We calculate the density and band gap of 14 crystals of space group Ibam with r2SCAN, using VASP 6.6.1, and collect the values in the table below. The mean atomic mass column derives from the formula of each crystal, not from the calculations.

```
crystal      mean atomic mass (u)  density (g/cm³)  band gap (eV)
W                          183.84            18.65           0.00
Sr2Au3PdGe4                116.31             9.18           0.00
Cs2SnAs2                   106.87             4.37           1.26
Mo                          95.95             9.97           0.00
WSiGe                       94.85            11.06           0.00
Zr                          91.22             6.46           0.00
Rb2SnAs2                    87.90             3.95           1.18
Cs2MnS2                     76.98             3.82           2.02
K2SnAs2                     69.35             3.39           1.32
Na2SnAs2                    62.91             3.71           1.01
Ti                          47.87             4.59           0.00
K2MnS2                      39.45             2.40           1.92
Na3AlP2                     26.32             1.97           1.89
YB3O6                       21.73             3.68           5.64
```

The table shows a tendency for the density to decrease as the band gap increases. Counter to this tendency, the density of Cs2MnS2 (3.82 g/cm³) is higher than that of K2SnAs2 (3.39 g/cm³), even though the band gap of Cs2MnS2 is larger (2.02 eV vs 1.32 eV). The comparison of YB3O6 with Na3AlP2 gives another counterexample. Although YB3O6 has the larger band gap of the two (5.64 eV against 1.89 eV), its density is higher than that of Na3AlP2, at 3.68 g/cm³ against 1.97 g/cm³. Replacing one element by the next heavier one in its group gives no steady trend in the band gap: Na2SnAs2 1.01 eV, K2SnAs2 1.32 eV, Rb2SnAs2 1.18 eV, Cs2SnAs2 1.26 eV.